Set out below are the formation energy, shear modulus and bulk modulus of 8 crystals of two elements. Every value was calculated with CP2K, using PBE+D3.

| crystal | formation energy (eV/atom) | shear modulus (GPa) | bulk modulus (GPa) |
|---|---|---|---|
| InSe (R3m) | −0.55 | 14.09 | 27 |
| SnS2 (CdI2 type) | −0.43 | 22.32 | 36 |
| Ba2O3 (I4_1md) | −2.13 | 24.57 | 57 |
| RbCl (rock salt) | −2.15 | 7.20 | 13 |
| LuS (rock salt) | −2.02 | 47.18 | 109 |
| SnS2 (I-42d) | −0.35 | 11.56 | 20 |
| BaSb2 (P6/mmm) | −0.67 | 10.11 | 33 |
| GaH3 (Fd-3m) | 0.25 | 29.30 | 33 |

The extremes of formation energy are found in GaH3 (0.25 eV/atom) and RbCl (−2.15 eV/atom). As far as these crystals are concerned, the shear modulus and the formation energy seem to vary independently.